# Summary of mean nearest-neighbour distance and maximum atomic spin moment across crystals of four elements

You'll find 13 crystals of four elements listed below together with their mean nearest-neighbour distance and maximum atomic spin moment, each calculated with rVV10 using the unnamed plane-wave code.

| crystal | structure | mean nearest-neighbour distance (Å) | max. spin moment of an atom (μB) |
|---|---|---|---|
| CoCuH4O4 | P-1 | 1.1880 | 2.5 |
| La2MgMnO6 | R-3 | 2.0393 | 2.5 |
| VCoP2S6 | C2 | 2.1459 | 2.0 |
| VMnP2S6 | C2 | 2.1639 | 4.0 |
| CsLiCuF4 | P4/mmm | 2.1648 | 0.7 |
| CrCoCuS4 | P222 | 2.1888 | 1.5 |
| PtMoSeS3 | Pm | 2.3972 | 0.1 |
| VWSeS3 | P3m1 | 2.4327 | 0.7 |
| Cr2SiGeTe6 | R3 | 2.5967 | 3.0 |
| MgMnBr2Cl2 | C2/m | 2.5985 | 4.4 |
| VGe2SbS5 | P3m1 | 2.6145 | 1.8 |
| V3WTe4Se4 | P3m1 | 2.6243 | 0.9 |
| VWTe3S | P3m1 | 2.6460 | 0.9 |

Comparing maximum atomic spin moment with mean nearest-neighbour distance across these crystals, I find no recognisable pattern. Although Cr2SiGeTe6 and VWTe3S share nearly the same mean nearest-neighbour distance, 2.5967 Å against 2.6460 Å, the maximum atomic spin moment of Cr2SiGeTe6 is 3.0 μB and that of VWTe3S is 0.9 μB, a clear difference. The maximum atomic spin moment is largest for MgMnBr2Cl2, at 4.4 μB, and smallest for PtMoSeS3, at 0.1 μB.